## Point defects in crystals that contain arsenic: outward shift of the neighbours, density of states near the Fermi level and maximum shift of a host atom

For 10 point defects in crystals that contain arsenic, the table gives the outward shift of the neighbours, density of states near the Fermi level and maximum shift of a host atom as calculated in VASP 6.6.1 at the PBE level.

| crystal | crystal structure | defect | mean outward shift of neighbours (Å) | DOS within 0.4 eV of the Fermi level (states/eV per atom) | max. shift of a host atom (Å) |
|---|---|---|---|---|---|
| SrNi2As2 | I4/mmm | As vacancy, +3% biaxial strain in the (001) plane, cell of 24 atoms | 0.591 | 0.57 | 0.6 |
| Ga4SbAs2P | P3m1 | As-on-Ga antisite (next to 3 As and 1 P), cell of 32 atoms | 0.103 | 0.13 | 0.1 |
| La2AlCo2As | P4mm | Al vacancy, cell of 23 atoms | 0.078 | 0.94 | 0.1 |
| InPt5As | P4/mmm | Pt-on-As antisite, cell of 28 atoms | 0.076 | 0.50 | 0.1 |
| Al2Ga2AsN3 | P3m1 | Ga-on-Al antisite (4-fold site), cell of 32 atoms | 0.058 | 0.17 | 0.1 |
| NiAsSe | P2_13 | Ni vacancy, cell of 23 atoms | -0.005 | 0.44 | 0.1 |
| Ga4Sb3As | P3m1 | As-on-Sb antisite (site 1 of 3), cell of 32 atoms | -0.118 | 0.06 | 0.2 |
| Co2Cu2SbAs | P4mm | Cu-on-Sb antisite, cell of 24 atoms | -0.118 | 0.65 | 0.3 |
| AlGa4Sb3As2 | R3m | Al-on-Sb antisite (site 3 of 3), cell of 30 atoms | -0.129 | 0.19 | 0.1 |
| Ga3Sb2As | P3m1 | Ga-on-Sb antisite (site 1 of 2), cell of 24 atoms | -0.141 | 0.20 | 0.1 |

The outward shift of the neighbours does not follow the density of states near the Fermi level in any clear way here. Averaged over the 5 crystals that contain antimony, the outward shift of the neighbours is -0.081 Å. For the rest it is 0.160 Å. The outward shift of the neighbours ranges from -0.141 Å for the Ga-on-Sb antisite in Ga3Sb2As to 0.591 Å for the As vacancy in SrNi2As2.